Crystals that contain yttrium: elastic constant C33 and elastic constant C44

Calculations with MACE-MPA-0 in MACE gave the elastic constant C33 and elastic constant C44 shown here. The set covers 12 crystals that contain yttrium.

| crystal | structure | C33 (GPa) | C44 (GPa) |
|---|---|---|---|
| Y2Sc3N5 | I4/mmm | 349.37 | 149.39 |
| YScAl2O6 | P4/mmm | 382.21 | 103.10 |
| NaYBi | I4/mmm | 77.82 | 17.42 |
| La2YScO6 | P-3m1 | 126.74 | 34.76 |
| LuY2N3 | P-3m1 | 338.10 | 120.76 |
| YIr5 | P6/mmm | 460.77 | 83.70 |
| YPbPTe | P4/mmm | 129.85 | 14.28 |
| LaY2ScO6 | R3 | 164.22 | 59.35 |
| YSc2AlO6 | P-6m2 | 204.11 | 68.08 |
| YAl2InO6 | P-3m1 | 276.55 | 123.43 |
| Y2Te2S | P-6m2 | 120.80 | 8.94 |
| YTlSeS | R3m | 64.00 | 19.37 |

Of all entries, YIr5 shows the highest elastic constant C33, 460.77 GPa. At the other end is YTlSeS, with 64.00 GPa. A higher elastic constant C33 usually goes with a higher elastic constant C44 in this table. The trend fails for YIr5 against YAl2InO6. Elastic constant C33: 460.77 GPa and 276.55 GPa. Elastic constant C44: 83.70 GPa and 123.43 GPa. The elastic constant C44 of YIr5 is lower despite the higher elastic constant C33.

Not every crystal here is known to be makeable. Some exist only on paper. These calculations do not settle that question.